# Change in volume per atom and maximum atomic spin moment for point defects in crystals that contain chlorine: calculated values

For 14 point defects in crystals that contain chlorine, we calculated change in volume per atom and maximum atomic spin moment with PBEsol as implemented in VASP, and the results are collected below.

```json
[
  {"crystal": "NaMnCl3", "crystal structure": "R-3", "defect": "Al-doped, cell of 30 atoms", "change in volume (%)": -0.98, "max. spin moment of an atom (μB)": 4.362},
  {"crystal": "CsCoCl3", "crystal structure": "P6_3/mmc", "defect": "16.7% Cu", "change in volume (%)": 0.22, "max. spin moment of an atom (μB)": 2.474},
  {"crystal": "RbNiCl3", "crystal structure": "P6_3/mmc", "defect": "Co-doped, cell of 30 atoms", "change in volume (%)": -0.16, "max. spin moment of an atom (μB)": 2.441},
  {"crystal": "K2MoCl6", "crystal structure": "Fm-3m", "defect": "W-doped, cell of 36 atoms", "change in volume (%)": 0.44, "max. spin moment of an atom (μB)": 1.780},
  {"crystal": "Rb2ZnNiCl6", "crystal structure": "P-3m1", "defect": "K-doped, cell of 30 atoms", "change in volume (%)": -0.59, "max. spin moment of an atom (μB)": 1.416},
  {"crystal": "Li3ClO", "crystal structure": "Pm-3m", "defect": "N-doped, cell of 40 atoms", "change in volume (%)": 1.38, "max. spin moment of an atom (μB)": 0.521},
  {"crystal": "K2NaCl3", "crystal structure": "P-3m1", "defect": "8.33% Se, +1.5% biaxial strain in the (0001) plane", "change in volume (%)": 1.76, "max. spin moment of an atom (μB)": 0.493},
  {"crystal": "CaCl2", "crystal structure": "Pnnm", "defect": "25% S", "change in volume (%)": -2.69, "max. spin moment of an atom (μB)": 0.484},
  {"crystal": "La2Br3Cl3", "crystal structure": "Pm", "defect": "8.33% Se", "change in volume (%)": 0.89, "max. spin moment of an atom (μB)": 0.450},
  {"crystal": "Rb2PtCl4", "crystal structure": "P4/mmm", "defect": "Au-doped, cell of 28 atoms", "change in volume (%)": 0.68, "max. spin moment of an atom (μB)": 0.401},
  {"crystal": "Cs2PdCl4", "crystal structure": "P4/mmm", "defect": "In-doped, cell of 28 atoms", "change in volume (%)": 2.08, "max. spin moment of an atom (μB)": 0.311},
  {"crystal": "Ag2BrCl", "crystal structure": "R-3m", "defect": "Hg-doped, cell of 28 atoms", "change in volume (%)": 1.66, "max. spin moment of an atom (μB)": 0.261},
  {"crystal": "Na3ClO", "crystal structure": "Pm-3m", "defect": "Pb-doped, cell of 40 atoms", "change in volume (%)": 3.25, "max. spin moment of an atom (μB)": 0.256},
  {"crystal": "CaClF", "crystal structure": "P4/nmm", "defect": "Rb-doped, cell of 24 atoms", "change in volume (%)": 5.77, "max. spin moment of an atom (μB)": 0.169}
]
```

On the whole, a crystal with a larger maximum atomic spin moment usually has a smaller change in volume per atom. The tendency does not hold for CsCoCl3 with 16.7% Cu compared with CaCl2 with 25% S. Although the maximum atomic spin moment of CsCoCl3 with 16.7% Cu is larger, at 2.474 μB against 0.484 μB, its change in volume per atom of 0.22 % is larger than the −2.69 % of CaCl2 with 25% S. K2NaCl3 with 8.33% Se and CaCl2 with 25% S have nearly the same maximum atomic spin moment (0.493 μB and 0.484 μB), but clearly different changes in volume per atom: 1.76 % against −2.69 %.